The following table contains calculated maximum atomic spin moment, mean nearest-neighbour distance and band gap for 8 sheets that contain oxygen. All calculations used PBEsol and were run in the unnamed plane-wave code.

| crystal | max. spin moment of an atom (μB) | mean nearest-neighbour distance (Å) | band gap (eV) |
|---|---|---|---|
| VMoO5 | 0.35 | 1.713 | 0.000 |
| CoNiO4 | 0.72 | 1.854 | 0.000 |
| CrOF | 2.39 | 1.946 | 0.916 |
| VClO | 1.47 | 2.078 | 0.000 |
| Cr4BrCl3O4 | 2.38 | 2.090 | 0.601 |
| Cr2BrClO2 | 2.38 | 2.102 | 0.565 |
| Cr4Br3ClO4 | 2.38 | 2.114 | 0.522 |
| VBrO | 1.47 | 2.130 | 0.000 |

The maximum atomic spin moment and the band gap are positively correlated in this set, in that a larger maximum atomic spin moment usually goes together with a larger band gap. Although the maximum atomic spin moment is nearly identical for CrOF (2.39 μB) and Cr4Br3ClO4 (2.38 μB), their band gaps differ markedly, at 0.916 eV and 0.522 eV. The values of maximum atomic spin moment span the interval between 0.35 μB, for VMoO5, and 2.39 μB, for CrOF.